**Computed elastic constant C11, formation energy and shear modulus across crystals of space group R-3m that contain nitrogen**

Calculations with PET-OMat-S in UPET provided the elastic constant C11, formation energy and shear modulus of 8 crystals of space group R-3m that contain nitrogen, which are summarized in the table below.

```
crystal	C11 (GPa)	formation energy (eV/atom)	shear modulus (GPa)
MgGeN2	427.18	-0.3837	140
V3Mo2N5	418.19	-0.6988	98
Sc3InN4	369.08	-1.3935	118
Y2ScGaN4	301.29	-1.3250	63
ZrGeN2	279.26	-0.5937	83
Sc2CN	265.95	-1.0603	79
Ce2AsN	148.56	-1.3492	49
Li4NCl	91.50	-0.9539	30
```

The highest shear modulus in the table belongs to MgGeN2, at 140 GPa, and the lowest to Li4NCl, at 30 GPa. The shear modulus and the elastic constant C11 tend to rise together: a higher shear modulus usually comes with a higher elastic constant C11. An exception is found in Sc3InN4 and V3Mo2N5. The shear modulus is 118 GPa for Sc3InN4 and 98 GPa for V3Mo2N5, so Sc3InN4 has the higher shear modulus, while its elastic constant C11, 369.08 GPa, is lower than that of V3Mo2N5, 418.19 GPa.